# Maximum gap near the Fermi level and defect formation energy across point defects in crystals that contain oxygen, calculated values

I ran PBE calculations in Quantum ESPRESSO 7.5 for 11 point defects in crystals that contain oxygen and collected their maximum gap near the Fermi level and defect formation energy in the table below.

\begin{tabular}{lrrrr}
\hline
crystal & crystal structure & defect & max. gap near the Fermi level (eV) & defect formation energy (eV) \\
\hline
SiGeO4 & P-42\_1m & O vacancy (next to 2 Ge and 1 Si), cell of 23 atoms & 2.8 & 4.4 \\
Mg2ZnCdO4 & P3m1 & O vacancy (next to 3 Cd and 1 Mg), cell of 31 atoms & 1.3 & 2.0 \\
SiO2 & C2/c & O vacancy (site 3 of 5), cell of 23 atoms & 4.4 & 6.0 \\
ZnO & R3m & Li interstitial, +1\% biaxial strain in the (111) plane, cell of 33 atoms & 0.6 & -0.5 \\
BaTiO3 & P6\_3/mmc & Ti vacancy (site 2 of 2), cell of 29 atoms & 1.9 & 14.4 \\
MgZn5O6 & Cm & Mg-on-Zn antisite (site 5 of 5), cell of 24 atoms & 1.3 & -2.4 \\
BaSrTi2O6 & P4/mmm & H interstitial, cell of 31 atoms & 2.0 & 2.6 \\
HfO2 & P4\_2/nmc & O vacancy, cell of 23 atoms & 2.7 & 0.9 \\
LiHO & – & O vacancy, sheet, cell of 23 atoms & 3.3 & 4.1 \\
Ba2ZrHfO6 & P4/mmm & Ba vacancy, cell of 29 atoms & 3.5 & 8.2 \\
Al2SiO5 & Pnnm & O vacancy (site 1 of 4), cell of 31 atoms & 4.1 & 5.8 \\
\hline
\end{tabular}

The data show a positive link between defect formation energy and maximum gap near the Fermi level, although some crystals may not follow it. An example against the trend: the Ti vacancy in BaTiO3 has a higher defect formation energy than the O vacancy in LiHO, 14.4 eV compared with 4.1 eV, and still a smaller maximum gap near the Fermi level, 1.9 eV compared with 3.3 eV. Taking only the 3 crystals that contain zinc, I get a mean maximum gap near the Fermi level of 1.1 eV, compared with 3.1 eV for all other entries. For the defects, which are neutral, the energies assume exchange of atoms with the pure elements.